Summary of gap between filled and empty levels and substitution energy in point defects in crystals that contain sulfur

Below are 8 point defects in crystals that contain sulfur with their gap between filled and empty levels and substitution energy, all computed at the PBE+D3(BJ) level using ABINIT 10.8.3.

| crystal | crystal structure | defect | gap between filled and empty levels (eV) | substitution energy (eV) |
|---|---|---|---|---|
| Sb4Se3S3 | Pm | As-doped, cell of 40 atoms | 0.000 | 1.37 |
| BiSbS2I2 | Pmc2_1 | Pb-doped, cell of 24 atoms | 0.000 | 0.57 |
| Sn4SeS7 | P3m1 | As-doped, cell of 36 atoms | 0.000 | 1.98 |
| Sb2Te2S | R3m | As-doped, cell of 35 atoms | 0.000 | 0.80 |
| Al2SeS | P-6m2 | P-doped, cell of 72 atoms | 0.100 | 1.80 |
| In4TeSe2S | P3m1 | Al-doped, cell of 32 atoms | 0.226 | -0.30 |
| In2SeS | R3m | Te-doped, cell of 28 atoms | 0.486 | 0.56 |
| GaIn3S4 | P3m1 | Al-doped, cell of 32 atoms | 0.941 | -0.78 |

Across the table, substitution energy and gap between filled and empty levels mostly move in opposite directions, a higher substitution energy usually meaning a smaller gap between filled and empty levels. Compare P-doped Al2SeS and Pb-doped BiSbS2I2: P-doped Al2SeS has the higher substitution energy, 1.80 eV against 0.57 eV, yet its gap between filled and empty levels of 0.100 eV is larger than the 0.000 eV found for Pb-doped BiSbS2I2. Pb-doped BiSbS2I2 and Te-doped In2SeS have nearly the same substitution energy (0.57 eV and 0.56 eV) but clearly different gaps between filled and empty levels (0.000 eV and 0.486 eV).